# The change in volume per atom and density of states near the Fermi level of fluorine-doped crystals that contain nitrogen

This table contains the change in volume per atom and density of states near the Fermi level of 15 fluorine-doped crystals that contain nitrogen. All values were obtained from calculations with PBEsol in the unnamed plane-wave code.

```
crystal     crystal structure                                                               defect  change in volume (%)  DOS within 0.4 eV of the Fermi level (states/eV per atom)
WN                    WC type                                            F-doped, cell of 36 atoms                  2.17                                                      0.455
HfTi2N3                 P-3m1                                            F-doped, cell of 24 atoms                  1.71                                                      0.409
Ti6CN5                   C2/m                                            F-doped, cell of 24 atoms                  1.68                                                      0.408
Ti2CN                    R-3m                                            F-doped, cell of 28 atoms                  1.48                                                      0.327
Nb2Cr2CN                 P4mm                                            F-doped, cell of 24 atoms                  1.36                                                      0.504
TiTaCN                    R3m                                            F-doped, cell of 28 atoms                  1.32                                                      0.359
Ti3CN2                   C2/m                                            F-doped, cell of 36 atoms                  1.26                                                      0.350
Ti4C3N                  Pm-3m                                            F-doped, cell of 32 atoms                  1.26                                                      0.265
Zr3NbN4                  Cmmm                                            F-doped, cell of 32 atoms                  1.16                                                      0.366
ZrHf2NbN4                Cmmm                                            F-doped, cell of 32 atoms                  1.13                                                      0.349
Hf2Ti4C3N3                 Cm                                            F-doped, cell of 24 atoms                  1.06                                                      0.354
ZrHfN2                 P4/mmm     F-doped, +1% biaxial strain in the (001) plane, cell of 32 atoms                  0.75                                                      0.321
TiN                    I4/mmm  F-doped, +0.75% biaxial strain in the (001) plane, cell of 32 atoms                  0.67                                                      0.407
Ti2AlN               P6_3/mmc                                            F-doped, cell of 32 atoms                  0.55                                                      0.465
Ti2N                 I4_1/amd                                            F-doped, cell of 30 atoms                  0.35                                                      0.526
```

The highest density of states near the Fermi level in the table belongs to F-doped Ti2N, at 0.526 states/eV per atom, while the lowest is that of F-doped Ti4C3N, at 0.265 states/eV per atom. There is no evident relation in this table between the change in volume per atom of a crystal and its density of states near the Fermi level.